Calculated effective electron mass, density, lattice parameter a and minimum direct gap of crystals of space group Fm-3m

Calculations with SCAN in GPAW gave the effective electron mass, density, lattice parameter a and minimum direct gap of 8 crystals of space group Fm-3m. The table below shows the results.

| crystal | electron mass (mₑ) | density (g/cm³) | a (Å) | minimum direct gap (eV) |
|---|---|---|---|---|
| Cs2AgBiBr6 | 0.286 | 4.89 | 11.3031 | 2.496 |
| In2SiF6 | 0.540 | 4.07 | 8.4649 | 4.186 |
| Cs2AgAsCl6 | 0.349 | 3.90 | 10.4002 | 2.547 |
| Cs2SiF6 | 0.512 | 3.88 | 8.8709 | 8.034 |
| Cs2AgSbCl6 | 0.361 | 3.87 | 10.6748 | 2.594 |
| Na3YF6 | 0.608 | 2.85 | 8.5844 | 6.047 |
| K2SiF6 | 0.559 | 2.85 | 8.0075 | 8.533 |
| Na3ScF6 | 0.605 | 2.69 | 8.2565 | 6.552 |

The lattice parameter a and the effective electron mass tend to move in opposite directions. A larger lattice parameter a usually goes with a smaller effective electron mass. Na3YF6 goes against this tendency when set beside K2SiF6. Its lattice parameter a is larger (8.5844 Å against 8.0075 Å). Its effective electron mass is larger (0.608 mₑ against 0.559 mₑ). The effective electron mass ranges from 0.286 mₑ for Cs2AgBiBr6 to 0.608 mₑ for Na3YF6.